For 17 crystals that contain indium, the Debye temperature and isotopically pure lattice thermal conductivity at 300 K were computed with PET-MAD-S 1.6. The program used was UPET. The table summarises the results.

```
crystal      structure  elastic Debye temperature (K)  lattice thermal conductivity at 300 K, single isotopes (W/(m K))
GaIn5Sb6          P3m1                          198.1                                                                10
GaIn6Sb7           R3m                          201.6                                                                11
In5Sb2As3         Imm2                          213.3                                                                10
AlGa2InSb4        P3m1                          237.4                                                                15
Ga2InSb2As       I-4m2                          242.3                                                                11
Al2GaInSb4        P3m1                          242.9                                                                15
GaInSbAs          P3m1                          245.7                                                                10
AlIn5As2P4        P3m1                          280.4                                                                14
Al2GaIn2As5        R3m                          295.0                                                                19
Al2Ga2InAs5       Imm2                          319.7                                                                20
GaIn2P3           P3m1                          322.0                                                                37
Ga2InP3           P3m1                          364.4                                                                39
ScInN2             R3m                          414.3                                                                63
GaInN2            P3m1                          469.0                                                                83
YAl2InN4           I-4                          508.4                                                                21
LuScInN3          I4mm                          559.9                                                                14
Al2Ga2InN5        Imm2                          637.0                                                                86
```

When we compare Debye temperature and isotopically pure lattice thermal conductivity at 300 K, we find that the two tend to rise together: a higher Debye temperature mostly goes with a higher isotopically pure lattice thermal conductivity at 300 K. Not every crystal fits this picture. For LuScInN3 the Debye temperature is 559.9 K, which is higher than the 322.0 K of GaIn2P3, but for GaIn2P3 the isotopically pure lattice thermal conductivity at 300 K is 37 W/(m K), and that of LuScInN3, 14 W/(m K), is lower. The 5 crystals that contain nitrogen have a mean isotopically pure lattice thermal conductivity at 300 K of 53 W/(m K), while the others have a mean of 18 W/(m K). It should be kept in mind that such calculations cannot show whether every one of these crystals can be made, and some of them exist only on paper.